In this example, SevenNet and SevenNet-l3i5 were used to calculate the shear modulus, transverse speed of sound and maximum zone-centre phonon frequency without LO shift for 9 crystals that contain oxygen, and the results are collected in the table below. The mean atomic mass in the table is not a calculated result. It follows directly from the chemical formula.

```
crystal    structure  mean atomic mass (u)  shear modulus (GPa)  transverse speed of sound (km/s)  max. phonon at Γ, no LO shift (cm⁻¹)
RuSi3O8         Immm                 26.11                  144                               5.4                                 856.0
Mg2TiSiO6         Cm                 22.06                   50                               3.9                                 953.2
Ba2ScTiO6      Fm-3m                 46.35                   71                               3.6                                 699.0
Zr3Hf2O10       C2/m                 52.71                   99                               3.6                                 627.9
LuTa2AlO8         P2                 57.65                   66                               2.8                                 801.8
In2CdGeO6         R3                 51.07                   52                               2.8                                 608.7
Ce2CuO4       I4/mmm                 58.25                   42                               2.4                                 466.2
Sr2PtSeO6       C2/m                 54.53                   24                               2.0                                 624.2
Ba5Se4O       I4/mmm                101.85                   18                               1.9                                 252.0
```

- Next, compare shear modulus and transverse speed of sound. In this table, a higher shear modulus usually goes along with a higher transverse speed of sound.
- Exceptions do occur, such as LuTa2AlO8 compared with Mg2TiSiO6. With 66 GPa against 50 GPa, LuTa2AlO8 has the higher shear modulus, but its transverse speed of sound (2.8 km/s) is lower than that of Mg2TiSiO6 (3.9 km/s).
- The highest shear modulus belongs to RuSi3O8, at 144 GPa. At the other end sits Ba5Se4O, whose shear modulus of 18 GPa is the lowest in the table.